PET-OMat-S calculations in UPET gave the elastic constant C13, density and mean nearest-neighbour distance listed here for 16 crystals of four elements.

```
crystal       structure  C13 (GPa)  density (g/cm³)  mean nearest-neighbour distance (Å)
TaIrRuGe           P4mm        163           15.041                                2.642
TaAlCoRu           P4mm        148           10.850                                2.615
FeCoNiPd            R3m         92            9.404                                2.513
Al3NiPtRh          P4mm        164            9.011                                2.567
HfV2CN2          I4/mmm        138            8.713                                2.051
SmCoPF           P4/nmm         97            7.414                                2.357
TiTlCuN2          P-4m2         29            6.801                                2.201
MnGa2PbO6         P-6m2         78            6.540                                2.064
Sc2Ni2SnTe          R3m         49            6.532                                2.616
LaZrTaO6           P312         87            6.384                                2.071
Li4NiRu3O8         R-3m         70            5.782                                2.080
Ni2PdRu2Si10        R3m        133            5.330                                2.389
InCd2CuS4         I-42m         50            4.627                                2.417
Al2InB2N5           R3m        100            4.444                                1.724
Al4GaInAs6         P3m1         31            4.186                                2.493
Na2Al2SiAs         P4mm         21            2.565                                2.755
```

The elastic constant C13 ranged from 21 GPa for Na2Al2SiAs to 164 GPa for Al3NiPtRh. On the whole, a higher density went with a higher elastic constant C13 in this table.

TiTlCuN2 and Al2InB2N5 did not fit the tendency. TiTlCuN2 had the higher density, 6.801 g/cm³ against 4.444 g/cm³, and still the lower elastic constant C13, 29 GPa against 100 GPa. Another exception was found for MnGa2PbO6 and Ni2PdRu2Si10. The density of MnGa2PbO6 was higher (6.540 g/cm³ against 5.330 g/cm³ for Ni2PdRu2Si10), but its elastic constant C13 of 78 GPa was lower than the 133 GPa of Ni2PdRu2Si10. The 3 crystals that contain tantalum had a mean elastic constant C13 of 133 GPa, the others one of 81 GPa.